### Films with (001) faces and their computed band gap and ionisation energy

The table below lists band gap and ionisation energy for 6 films with (001) faces, all calculated with LDA in GPAW. The structures used here had already been relaxed with HSE06.

\begin{tabular}{lrrrr}
\hline
crystal & crystal structure & film & band gap (eV) & ionisation energy (eV) \\
\hline
Li9BiSb2(001) & Immm & 13.9 Å & 0.8 & 3.915 \\
AlSiP3(001) & Pnma & 6.1 Å & 1.1 & 5.341 \\
Bi2SO2(001) & Pnnm & 7.6 Å & 1.6 & 5.020 \\
Ba2SrS3(001) & Immm & 13.2 Å & 1.9 & 4.000 \\
ZnMoO4(001) & P2/c & 7.3 Å & 2.2 & 7.778 \\
NbGaO4(001) & P2/c & 12.4 Å & 2.7 & 7.156 \\
\hline
\end{tabular}

If you compare crystals two at a time, the one with the higher ionisation energy mostly also has the larger band gap. The tendency does not hold for AlSiP3(001) and Ba2SrS3(001). The ionisation energy is 5.341 eV for AlSiP3(001) and 4.000 eV for Ba2SrS3(001), while the band gap is 1.1 eV and 1.9 eV respectively, so the band gap of AlSiP3(001) is smaller.